### Crystals of space group Pm and their calculated mean nearest-neighbour distance and density

The following table reports calculated mean nearest-neighbour distance and density for 15 crystals of space group Pm. The calculations were made with CHGNet 0.3.0, and the chgnet package was used throughout. The mean atomic mass given in the table is determined by the composition alone and does not derive from the calculations.

| crystal | mean nearest-neighbour distance (Å) | density (g/cm³) | mean atomic mass (u) |
|---|---|---|---|
| Pt3IrSi4 | 2.4171 | 12.094 | 111.2 |
| Hf3Nb2Cr3N8 | 2.1249 | 9.873 | 61.8 |
| Ni4SiGe3 | 2.3408 | 7.504 | 60.1 |
| HfWO5 | 1.9312 | 7.390 | 63.2 |
| Zr2TiPtSi4 | 2.5504 | 6.751 | 67.2 |
| Zr2CoNiSi4 | 2.4031 | 5.729 | 51.6 |
| ZrTi3Si2Ge2 | 2.5603 | 5.571 | 54.5 |
| TaNb2VO10 | 1.8460 | 4.886 | 41.3 |
| Be3CdO4 | 1.6708 | 4.333 | 25.4 |
| B2AsP | 1.9891 | 4.134 | 31.9 |
| Si7Ge9 | 2.4122 | 3.956 | 53.1 |
| AlGa2InP4 | 2.3982 | 3.845 | 50.6 |
| Al4Sb2AsP | 2.4777 | 3.732 | 57.2 |
| Si5GeN8 | 1.7514 | 3.509 | 23.2 |
| ZrSi3O8 | 1.6983 | 3.114 | 25.3 |

As a rule, the mean nearest-neighbour distance and the mean atomic mass rise together in this table, although individual crystals may depart from this. The tendency does not hold for Zr2CoNiSi4 and HfWO5. With a mean nearest-neighbour distance of 2.4031 Å, Zr2CoNiSi4 lies above HfWO5 at 1.9312 Å, yet the mean atomic mass of Zr2CoNiSi4 is lower, with 51.6 u against 63.2 u. The largest mean nearest-neighbour distance in the table belongs to ZrTi3Si2Ge2 (2.5603 Å). The smallest is that of Be3CdO4 (1.6708 Å). Pt3IrSi4 and AlGa2InP4 have nearly the same mean nearest-neighbour distance (2.4171 Å and 2.3982 Å) but clearly different values of mean atomic mass (111.2 u and 50.6 u).